## Density and volume per atom across a set of crystals of space group P-3m1 that contain oxygen

Using GPAW with PBEsol, the density and volume per atom were calculated for 8 crystals of space group P-3m1 that contain oxygen. The table below shows what came out.

```
crystal  density (g/cm³)  volume per atom (Å³)
TiSiO4               1.9                20.436
TiSnO4               2.4                26.426
HfTiO4               3.0                27.123
HfSiO4               3.3                22.657
Mg3SeO2              4.0                12.728
YScO3                5.0                11.977
Mn2FeO3              5.9                10.067
CoNi5O6              7.1                 8.799
```

Of all the crystals in the table, HfTiO4 has the largest volume per atom, at 27.123 Å³, and CoNi5O6 has the smallest volume per atom, at 8.799 Å³. There is a tendency in the table: where the density is higher, the volume per atom is usually smaller. It is a tendency, not a strict law, so some crystals may not follow it. HfTiO4 does not follow this pattern. Its density of 3.0 g/cm³ is higher than the 1.9 g/cm³ of TiSiO4, yet its volume per atom, 27.123 Å³, is larger than that of TiSiO4 (20.436 Å³). At first it may seem odd that HfTiO4 is denser than TiSiO4 while having the larger volume per atom. The explanation lies in the atoms themselves: in HfTiO4 they are heavier on average, 48.4 u against 23.3 u. Since density is mean atomic mass over volume per atom, this is enough to make HfTiO4 the denser crystal. We can split the table into two groups. The 3 crystals that contain titanium have an average volume per atom of 24.662 Å³, and the other crystals average 13.246 Å³.